### Computed volume per atom, net spin moment per atom and lattice parameter c for crystals of space group R-3m that contain ruthenium

I calculated the volume per atom, net spin moment per atom and lattice parameter c of 6 crystals of space group R-3m that contain ruthenium with r2SCAN, using VASP, and collect the results in the table below.

```
crystal,volume per atom (Å³),net moment per atom (μB),c (Å)
CoRu,12.46,0.000,12.581
AlRuBi2O6,12.03,0.100,14.255
FeRuBi2O6,12.89,0.600,14.327
Li3PdRu3O8,10.06,0.200,14.458
Ru3Pb2Se2,19.75,0.277,14.480
Li4NiRu3O8,9.14,0.375,14.671
```

The net spin moment per atom and the lattice parameter c broadly go together in this table. A larger net spin moment per atom usually comes with a larger lattice parameter c. The trend breaks down for FeRuBi2O6 relative to Ru3Pb2Se2. Its net spin moment per atom is larger, at 0.600 μB against 0.277 μB, but its lattice parameter c is smaller, at 14.327 Å against 14.480 Å.